## Calculated heat capacity at 300 K and basal-plane thermal expansion coefficient at 300 K of crystals that contain titanium

For 11 crystals that contain titanium, the following table gives the heat capacity at 300 K and basal-plane thermal expansion coefficient at 300 K as calculated with PBEsol in VASP.

```
crystal   structure  isobaric heat capacity at 300 K (J/(K·mol of atoms))  basal-plane thermal expansion coefficient at 300 K (×10⁻⁶/K)
TiNbC2        P-6m2                                                  17.9                                                           2.8
TiTaC2       P4/mmm                                                  18.0                                                           5.3
Hf2TiC3       P-3m1                                                  18.5                                                           5.7
Hf2TiC2N      P-3m1                                                  18.7                                                           5.7
TiTaCN       P4/mmm                                                  18.8                                                           6.0
TiVC2        P4/mmm                                                  17.6                                                           6.8
Hf3TiN4      P4/mmm                                                  19.9                                                           6.9
TiAlRu2      P4/mmm                                                  23.1                                                           7.0
BaTiO3          R3m                                                  20.4                                                           7.7
Ti2Sn      P6_3/mmc                                                  24.2                                                           8.8
TiAl       I4_1/amd                                                  22.8                                                           9.3
```

The heat capacity at 300 K ranges from 17.6 J/(K·mol of atoms) for TiVC2 to 24.2 J/(K·mol of atoms) for Ti2Sn. Where the heat capacity at 300 K is higher, the basal-plane thermal expansion coefficient at 300 K is mostly larger too. An exception is Hf2TiC3: its heat capacity at 300 K of 18.5 J/(K·mol of atoms) is higher than that of TiVC2 (17.6 J/(K·mol of atoms)), while its basal-plane thermal expansion coefficient at 300 K of 5.7 ×10⁻⁶/K is smaller than that of TiVC2 (6.8 ×10⁻⁶/K). Splitting the table, we find a mean heat capacity at 300 K of 18.2 J/(K·mol of atoms) for the 6 crystals that contain carbon and of 22.1 J/(K·mol of atoms) for the rest.